## Data set of vanadium-doped crystals with substitution energy and distance to the site's neighbours

With MACE-MPA-0 in MACE, the substitution energy and distance to the site's neighbours were calculated for 8 vanadium-doped crystals. The table collects the results.

```
crystal    crystal structure                     defect  substitution energy (eV)  mean distance to neighbours (Å)
TaW2Mo2N5              P-6m2  V-doped, cell of 40 atoms                    -1.442                             2.14
Ni                       fcc  V-doped, cell of 27 atoms                    -0.912                             2.48
Cr23C6                 Fm-3m  V-doped, cell of 29 atoms                    -0.230                             2.55
MgCr5Se8               F-43m  V-doped, cell of 28 atoms                    -0.120                             2.49
TiCrAlC               P6_3mc  V-doped, cell of 32 atoms                     0.357                             2.02
HfTi3Si8                C222  V-doped, cell of 24 atoms                     0.464                             2.68
CeZrNi4                F-43m  V-doped, cell of 24 atoms                     0.745                             2.93
HfTiSi2               Pmc2_1  V-doped, cell of 32 atoms                     0.882                             2.66
```

The highest substitution energy in the table belongs to V-doped HfTiSi2, at 0.882 eV, and the lowest to V-doped TaW2Mo2N5, at -1.442 eV. As a tendency, distance to the site's neighbours and substitution energy rise together. Entries with a larger distance to the site's neighbours generally show a higher substitution energy. One exception is V-doped Ni: its distance to the site's neighbours is larger than that of V-doped TiCrAlC (2.48 Å against 2.02 Å), yet its substitution energy is lower, at -0.912 eV against 0.357 eV. Of the entries, 3 contain titanium. Their mean substitution energy is 0.568 eV, while the remaining crystals average -0.392 eV. For the defects, which are all neutral, energies are given relative to the pure elements as the source and sink of atoms.